Computed formation energy and volume per atom for crystals that contain potassium

All formation energy and volume per atom values for the 14 crystals that contain potassium below were calculated in GPAW 26.7.0 at the PBE level.

```json
[
  {"crystal": "K2Pt4Se3S3", "structure": "Cm", "formation energy (eV/atom)": -0.66, "volume per atom (Å³)": 25.3},
  {"crystal": "KIn2TlC2", "structure": "P-6m2", "formation energy (eV/atom)": 0.81, "volume per atom (Å³)": 22.4},
  {"crystal": "RbK3Cd4Cl12", "structure": "Im-3m", "formation energy (eV/atom)": -1.47, "volume per atom (Å³)": 28.9},
  {"crystal": "K3SO2", "structure": "P3", "formation energy (eV/atom)": -1.04, "volume per atom (Å³)": 23.1},
  {"crystal": "KScTi2O6", "structure": "I-42m", "formation energy (eV/atom)": -2.84, "volume per atom (Å³)": 11.3},
  {"crystal": "K2Si2Pb2O7", "structure": "P-3", "formation energy (eV/atom)": -2.09, "volume per atom (Å³)": 17.2},
  {"crystal": "KLiBr3", "structure": "R-3c", "formation energy (eV/atom)": -1.27, "volume per atom (Å³)": 29.0},
  {"crystal": "K2WBr6", "structure": "Fm-3m", "formation energy (eV/atom)": -1.10, "volume per atom (Å³)": 32.6},
  {"crystal": "K2Na3Ag3Se4", "structure": "Cm", "formation energy (eV/atom)": -0.75, "volume per atom (Å³)": 28.9},
  {"crystal": "K2MgCl4", "structure": "I4/mmm", "formation energy (eV/atom)": -1.97, "volume per atom (Å³)": 28.1},
  {"crystal": "KAg2PS4", "structure": "I-42m", "formation energy (eV/atom)": -0.49, "volume per atom (Å³)": 23.5},
  {"crystal": "K2WCl2F4", "structure": "P4/mmm", "formation energy (eV/atom)": -1.77, "volume per atom (Å³)": 22.0},
  {"crystal": "K2S3", "structure": "Cmc2_1", "formation energy (eV/atom)": -0.81, "volume per atom (Å³)": 28.2},
  {"crystal": "K2TaNbS6", "structure": "Fm-3m", "formation energy (eV/atom)": -0.99, "volume per atom (Å³)": 23.1}
]
```

Of all the crystals in the table, KIn2TlC2 shows the highest formation energy (0.81 eV/atom) and KScTi2O6 the lowest (−2.84 eV/atom). The values give no clear sign that the formation energy depends on the volume per atom here. KIn2TlC2 and K2WCl2F4 nearly match in volume per atom, at 22.4 Å³ and 22.0 Å³, but not in formation energy, where they give 0.81 eV/atom and −1.77 eV/atom.